## Calculated density and Young's modulus for crystals that contain antimony

Below you'll find density and Young's modulus for 12 crystals that contain antimony. These are calculated values (PET-MAD-S 1.6, run in UPET).

| crystal | structure | density (g/cm³) | Young's modulus (GPa) |
|---|---|---|---|
| Al4GaSbP4 | Cm | 3.193 | 105.35 |
| Al8SbAs3P4 | R3m | 3.170 | 101.69 |
| Be2SiSnSb3As | P1 | 5.081 | 94.02 |
| Al2Ga3Sb3P2 | Imm2 | 4.533 | 88.81 |
| Al5Sb2As3 | Imm2 | 3.941 | 86.93 |
| Ga4Sb3N | P-43m | 5.810 | 79.12 |
| AlGa2InBiSbAs2 | Pm | 5.666 | 74.25 |
| InBSb2 | R3m | 5.972 | 72.16 |
| AlGa4Sb5 | I-4m2 | 5.231 | 69.56 |
| AlGa3In2Sb6 | Pmm2 | 5.344 | 63.99 |
| In8Sb3N5 | Pm | 6.161 | 47.03 |
| RbK2Au3Sb2 | R3m | 6.540 | 21.16 |

Going up in density, the Young's modulus mostly goes down: a higher density tends to come with a lower Young's modulus. Ga4Sb3N doesn't fit that tendency. Its density is higher than that of AlGa4Sb5 (5.810 g/cm³ against 5.231 g/cm³), yet its Young's modulus is higher (79.12 GPa against 69.56 GPa). The mean density is 3.632 g/cm³ among the 3 crystals that contain phosphorus and 5.527 g/cm³ among the remaining ones.